For this exercise we take 7 crystals of space group R-3m that contain selenium and tabulate their formation energy, elastic constant C44, shear modulus and Poisson's ratio. Every value was calculated with MACE-MPA-0, using MACE.

```
crystal,formation energy (eV/atom),C44 (GPa),shear modulus (GPa),Poisson's ratio
Co3Ge2Se2,-0.06,67.51,50.00,0.29
Mg2SeS,-1.32,44.47,45.17,0.23
CaPbSe2,-1.28,34.48,25.99,0.25
MgPbSe2,-0.87,34.36,26.74,0.28
Pb2SeS,-0.56,33.22,22.63,0.29
SrPbSe2,-1.31,32.92,24.42,0.25
HfSn3Se4S4,-0.62,16.07,19.21,0.24
```

Crystals with a higher elastic constant C44 tend, on the whole, to have a higher shear modulus as well. This does not hold for every pair. Although the elastic constant C44 of CaPbSe2 (34.48 GPa) is higher than that of MgPbSe2 (34.36 GPa), the shear modulus of CaPbSe2 is lower: 25.99 GPa against 26.74 GPa. Where only one element changes, moving down its group, the elastic constant C44 follows no single direction: MgPbSe2 34.36 GPa, CaPbSe2 34.48 GPa, SrPbSe2 32.92 GPa.